### The mean nearest-neighbour distance and maximum zone-centre phonon frequency without LO shift of crystals of space group P3_121

We computed the mean nearest-neighbour distance and maximum zone-centre phonon frequency without LO shift of 6 crystals of space group P3_121 at the PET-OMat-S+D3(BJ) level in UPET 0.3.1, and the table gathers the values.

```
crystal,mean nearest-neighbour distance (Å),"max. phonon at Γ, no LO shift (cm⁻¹)"
Te,2.8869,133.6
Se,2.4324,207.0
SiSe2,2.3034,432.0
SiS2,2.1405,540.4
S,2.0768,455.2
SiO2,1.6235,1129.0
```

The mean nearest-neighbour distance and the maximum zone-centre phonon frequency without LO shift largely run against each other here: a larger mean nearest-neighbour distance usually comes with a lower maximum zone-centre phonon frequency without LO shift. One exception is given by SiS2 and S: the mean nearest-neighbour distance is larger for SiS2 (2.1405 Å) than for S (2.0768 Å), while the maximum zone-centre phonon frequency without LO shift is higher for SiS2 (540.4 cm⁻¹) than for S (455.2 cm⁻¹). The mean nearest-neighbour distance grows steadily along SiO2 1.6235 Å, SiS2 2.1405 Å, SiSe2 2.3034 Å, as one element is replaced by the next one down its group. Of all the entries, Te reaches the largest mean nearest-neighbour distance (2.8869 Å), while SiO2 has the smallest mean nearest-neighbour distance (1.6235 Å).